# Elastic constant C12, Poisson's ratio and Young's modulus of crystals that contain rhodium

These 14 crystals that contain rhodium are listed with their elastic constant C12, Poisson's ratio and Young's modulus, which we calculated with PET-OMat-S in UPET.

```
crystal	structure	C12 (GPa)	Poisson's ratio	Young's modulus (GPa)
Ti4CoNiRh2	P4/mmm	175.2	0.425	75.2
Al4Ni3Rh	Im-3m	152.0	0.348	149.4
MnRhBiAs	P3m1	48.6	0.346	67.3
TiAl2Rh	R-3m	51.4	0.346	108.5
NiPtRh2	P3m1	160.7	0.337	221.1
LaRh5	P6/mmm	122.2	0.335	158.8
Al4Pt3Rh	R3	132.6	0.321	196.6
Ni2RhRu	P3m1	164.8	0.321	245.4
AlRh	P3m1	78.8	0.315	154.1
PdRh3	Cu3Au type	172.3	0.297	268.6
Co2NiRh	P3m1	129.7	0.282	252.3
Al4Co3Rh	Im-3m	139.5	0.278	234.6
CoRh	P-3m1	137.6	0.272	294.2
RhRu3	P-6m2	169.8	0.269	390.6
```

Crystals with a higher Young's modulus tend to have a lower Poisson's ratio, though not in every case. The trend fails for NiPtRh2 and AlRh. NiPtRh2 leads in Young's modulus, 221.1 GPa to 154.1 GPa, and yet its Poisson's ratio of 0.337 is higher than the 0.315 of AlRh. Looking at Poisson's ratio, the range runs from 0.269 for RhRu3 up to 0.425 for Ti4CoNiRh2.